## Calculated net spin moment per atom and degree of spin polarisation near the Fermi level for crystals that contain iron

GPAW 26.7.0 was used to calculate the net spin moment per atom and degree of spin polarisation near the Fermi level of 9 crystals that contain iron with revPBE, and the results were entered in the table. The crystal structures had been relaxed beforehand with PBEsol.

\begin{tabular}{lrrr}
\hline
crystal & structure & net moment per atom (μB) & degree of spin polarisation (\%) \\
\hline
Sr2FeCuO6 & Fm-3m & 0.34 & 38 \\
FeW3 & R-3m & 0.55 & 31 \\
Fe2B & I4/mcm & 1.09 & 14 \\
Fe3Si & Fm-3m & 1.19 & 5 \\
MnFeNi3Pd3 & Pmm2 & 1.21 & 39 \\
Fe2Co3Ni3 & P-4m2 & 1.49 & 51 \\
FePd & P4/mmm & 1.62 & 57 \\
FePd & CsCl type & 1.69 & 83 \\
Fe2Co3Pt & Cmmm & 1.83 & 64 \\
\hline
\end{tabular}

- The table showed a tendency for crystals of larger net spin moment per atom to have a higher degree of spin polarisation near the Fermi level.
- Not every crystal followed this tendency. Fe3Si, with a net spin moment per atom of 1.19 μB, had a larger net spin moment per atom than Sr2FeCuO6 (0.34 μB), yet its degree of spin polarisation near the Fermi level of 5 % was lower than the 38 % of Sr2FeCuO6.
- For Fe3Si the net spin moment per atom came to 1.19 μB and for MnFeNi3Pd3 to 1.21 μB, almost the same, yet the degree of spin polarisation near the Fermi level was 5 % for Fe3Si and 39 % for MnFeNi3Pd3.
- Fe2Co3Pt showed the largest net spin moment per atom in the table (1.83 μB), while the smallest net spin moment per atom, 0.34 μB, was found for Sr2FeCuO6.